## Maximum shift of a host atom and outward shift of the neighbours for point defects in crystals that contain oxygen

Listed here are 11 point defects in crystals that contain oxygen with their maximum shift of a host atom and outward shift of the neighbours. I obtained every value from PET-OMat-S+D3(BJ) calculations run in UPET 0.3.1.

```
crystal     crystal structure                                                               defect  max. shift of a host atom (Å)  mean outward shift of neighbours (Å)
CdBiBrO2               P2_1/m                                         Cd vacancy, cell of 29 atoms                          0.617                                 0.173
Rb2Hf2O5               P4/mmm                                         Hf vacancy, cell of 35 atoms                          0.402                                 0.259
YV2InO8                   I-4                            V vacancy (site 2 of 2), cell of 23 atoms                          0.337                                 0.272
LiTaO3                    R3c                                  Li-on-Ta antisite, cell of 40 atoms                          0.300                                 0.067
BaSrTi2O6                P4mm                           Ti vacancy (6-fold site), cell of 29 atoms                          0.299                                 0.134
LiNbO3                    R3c                                         Li vacancy, cell of 39 atoms                          0.182                                 0.106
Mg2GeSnO6                  R3                                  Sn-on-Ge antisite, cell of 40 atoms                          0.163                                 0.123
Ba2ZrSnO6              P4/mmm                                         Ba vacancy, cell of 29 atoms                          0.134                                 0.091
WMoO4                   P-6m2  W vacancy, +2% biaxial strain in the (0001) plane, cell of 23 atoms                          0.112                                 0.058
Li3AlGa2O6               C2/m                                  Al-on-Ga antisite, cell of 36 atoms                          0.068                                -0.065
CuBiSeO                P4/nmm                                         Cu vacancy, cell of 31 atoms                          0.059                                -0.032
```

Of all entries, the V vacancy in YV2InO8 shows the largest outward shift of the neighbours (0.272 Å) and the Al-on-Ga antisite in Li3AlGa2O6 the smallest (-0.065 Å). As a rule, a larger maximum shift of a host atom goes with a larger outward shift of the neighbours in this table, with some exceptions. The Li-on-Ta antisite in LiTaO3 goes against this. Its maximum shift of a host atom is larger than that of the Sn-on-Ge antisite in Mg2GeSnO6 (0.300 Å against 0.163 Å), yet its outward shift of the neighbours is smaller (0.067 Å against 0.123 Å). The Cd vacancy in CdBiBrO2 and the V vacancy in YV2InO8 likewise go against the tendency. Although the Cd vacancy in CdBiBrO2 has the larger maximum shift of a host atom of the two, at 0.617 Å versus 0.337 Å for the V vacancy in YV2InO8, its outward shift of the neighbours of 0.173 Å is smaller than that of the V vacancy in YV2InO8, which is 0.272 Å. The 3 crystals that contain lithium have a mean outward shift of the neighbours of 0.036 Å, against 0.135 Å for the others.